### Table of calculated ionisation energy and band gap for single layers

The ionisation energy and band gap reported here for 7 single layers are calculated values. They were obtained with Quantum ESPRESSO 7.5, using optB88-vdW. The crystal structures were relaxed beforehand with PBEsol.

| crystal | ionisation energy (eV) | band gap (eV) |
|---|---|---|
| Sb2Te3 | 5.23 | 0.771 |
| Bi2Se3 | 6.18 | 0.934 |
| Bi2Te3 | 5.60 | 1.043 |
| Bi2S3 | 6.64 | 1.139 |
| PtSe2 | 5.95 | 1.385 |
| PtS2 | 6.59 | 1.806 |
| SnSeO4 | 8.15 | 3.432 |

The ionisation energies and band gaps in the table are broadly correlated: crystals with a higher ionisation energy mostly show a larger band gap. This trend is not followed by Bi2Se3 and Bi2Te3. For Bi2Se3, the ionisation energy is 6.18 eV and the band gap is 0.934 eV, while for Bi2Te3 they are 5.60 eV and 1.043 eV. Thus the ionisation energy of Bi2Se3 is higher, but its band gap is smaller. The ionisation energy is highest for SnSeO4 (8.15 eV) and lowest for Sb2Te3 (5.23 eV).